Calculated work function and surface energy of films with (010) faces that contain tellurium

The table lists the work function and surface energy of 13 films with (010) faces that contain tellurium, calculated with PBE in GPAW 26.7.0.

| crystal | crystal structure | film | work function (eV) | surface energy (J/m²) |
|---|---|---|---|---|
| BiSbTe2Se(010) | Cm | 6.4 Å | 4.52 | 0.3 |
| ZrTe(010) | Pnma | 3.8 Å | 3.81 | 0.7 |
| Ge2Sb2Te5(010) | Cm | 9.2 Å | 4.69 | 0.2 |
| PdTeSe(010) | P2_1/c | 12.8 Å | 4.81 | 0.3 |
| NiPdTe4(010) | C2/m | 8.0 Å | 4.69 | 0.5 |
| GeSnSb2Te5(010) | Cm | 9.3 Å | 4.69 | 0.2 |
| Ti2SiTe6(010) | C2/m | 5.4 Å | 4.83 | 0.5 |
| Sb2Te2Se(010) | Cm | 6.3 Å | 4.62 | 0.3 |
| Te(010) | Pm-3m | 6.8 Å | 4.56 | 0.1 |
| InCuTe2(010) | C2/m | 6.2 Å | 4.49 | 0.3 |
| Ge2BiSbTe5(010) | Cm | 9.2 Å | 4.63 | 0.2 |
| NbTe2(010) | C2/m | 5.4 Å | 5.14 | 0.5 |
| As2Te2S(010) | C2/m | 5.8 Å | 4.65 | 0.2 |

Knowing the work function of one of these crystals gives little indication of its surface energy.